Results for crystals of space group Fd-3m: density and mean nearest-neighbour distance

For 10 crystals of space group Fd-3m, the density and mean nearest-neighbour distance were calculated with PBEsol using VASP, and the table gives the results. The mean atomic mass column is derived from each formula rather than computed.

```
crystal   mean atomic mass (u)  density (g/cm³)  mean nearest-neighbour distance (Å)
Sc2Zr2O7                    35              4.9                               2.0988
Co3N4                       33              6.5                               1.8118
AlAg                        67              6.7                               2.7880
Cd2Bi2O7                    69              8.2                               2.1548
Hg2Re2O7                    81             10.6                               2.0195
AuPb4                      205             10.7                               2.7012
FeRu                        78             10.7                               2.5791
Os2Bi2O7                    83             10.9                               2.0615
Pd                         106             11.5                               2.6808
AuPd                       152             16.0                               2.8126
```

Crystals with a higher mean atomic mass mostly have a higher density as well. Compare AuPb4 with Pd: the mean atomic mass is 205 u against 106 u, while the density is 10.7 g/cm³ against 11.5 g/cm³, so AuPb4 has the lower density despite the higher mean atomic mass. Volume per atom explains why AuPb4 is less dense than Pd. It is 31.87 Å³ for AuPb4 and 15.36 Å³ for Pd. With density defined as mean atomic mass over volume per atom, this outweighs the heavier atoms of AuPb4. At 16.0 g/cm³, the density of AuPd is the highest in the set, and at 4.9 g/cm³, that of Sc2Zr2O7 is the lowest.